Computed work function, density of states near the Fermi level and maximum atomic spin moment for films that contain nickel

The table lists the work function, density of states near the Fermi level and maximum atomic spin moment of 9 films that contain nickel. All values were calculated with PW91 in SIESTA 5.4.2. All structures were first relaxed with PBEsol.

| crystal | crystal structure | film | work function (eV) | DOS within 0.2 eV of the Fermi level (states/eV per atom) | max. spin moment of an atom (μB) |
|---|---|---|---|---|---|
| FeCoNi2(110) | Pmmm | 6.0 Å | 4.88 | 0.95 | 2.93 |
| Y4CrNi3(001) | – | 11 Å, Cr at the surface | 2.65 | 0.89 | 4.21 |
| MnFeNiPd(110) | P4mm | 7.6 Å | 4.23 | 0.73 | 4.23 |
| Ni2Cu3(001) | C2/m | 5.3 Å | 4.44 | 1.05 | 0.38 |
| FeNi3(100) | Pmmn | 8.0 Å | 4.93 | 1.02 | 2.92 |
| CoNiPt2(110) | Pmmm | 4.3 Å | 5.30 | 1.50 | 2.04 |
| FeNi(101) | P4/mmm | 10.1 Å | 4.83 | 0.83 | 2.81 |
| Mn2CoNi(110) | P4/mmm | 4.0 Å | 4.41 | 1.17 | 3.47 |
| MnNi3(111) | Cu3Au type | 6.1 Å | 4.56 | 1.14 | 3.74 |

The largest work function in the table is that of CoNiPt2(110), 5.30 eV. The smallest is that of Y4CrNi3(001), 2.65 eV. The work function tends to fall as the maximum atomic spin moment rises. FeCoNi2(110) and Ni2Cu3(001) go against this tendency. The maximum atomic spin moment of FeCoNi2(110) is larger (2.93 μB against 0.38 μB), yet its work function is larger (4.88 eV against 4.44 eV). Although Y4CrNi3(001) and MnFeNiPd(110) have similar maximum atomic spin moments, 4.21 μB and 4.23 μB, their work functions of 2.65 eV and 4.23 eV are clearly different.